Here are the band gaps I calculated for 11 crystals that contain nitrogen, using PBE0@PBE as implemented in GPAW 26.7.0. The crystal structures themselves had been relaxed beforehand with rVV10. Unlike the other columns, the mean atomic mass was not calculated but simply taken from the formula.

<table>
<tr><th>crystal</th><th>structure</th><th>mean atomic mass (u)</th><th>band gap (eV)</th></tr>
<tr><td>AlBN2</td><td>Amm2</td><td>16</td><td>4.856</td></tr>
<tr><td>BN</td><td>R3m</td><td>12</td><td>6.145</td></tr>
<tr><td>AlB3N4</td><td>C2/m</td><td>14</td><td>4.792</td></tr>
<tr><td>BN</td><td>P-6m2</td><td>12</td><td>6.371</td></tr>
<tr><td>Al5BN6</td><td>P-62m</td><td>19</td><td>3.997</td></tr>
<tr><td>AlB3As2N2</td><td>Pmm2</td><td>30</td><td>1.440</td></tr>
<tr><td>AlB5N6</td><td>P-62m</td><td>14</td><td>5.913</td></tr>
<tr><td>Ge2BrN</td><td>Pmn2_1</td><td>60</td><td>2.031</td></tr>
<tr><td>AlN</td><td>P-6m2</td><td>20</td><td>3.640</td></tr>
<tr><td>BN</td><td>P6_3/mmc</td><td>12</td><td>5.601</td></tr>
<tr><td>BN</td><td>rock salt</td><td>12</td><td>2.727</td></tr>
</table>

BN (P-6m2) comes out with the largest band gap in the table (6.371 eV), and AlB3As2N2 with the smallest band gap (1.440 eV). The mean atomic mass tends to move opposite to the band gap, in the sense that crystals whose band gap is larger mostly have a lower mean atomic mass. Not every pair fits, though. AlBN2 has a band gap of 4.856 eV and BN (rock salt) one of 2.727 eV, so AlBN2 is the one with the larger band gap, and still its mean atomic mass of 16 u is higher than the 12 u of BN (rock salt).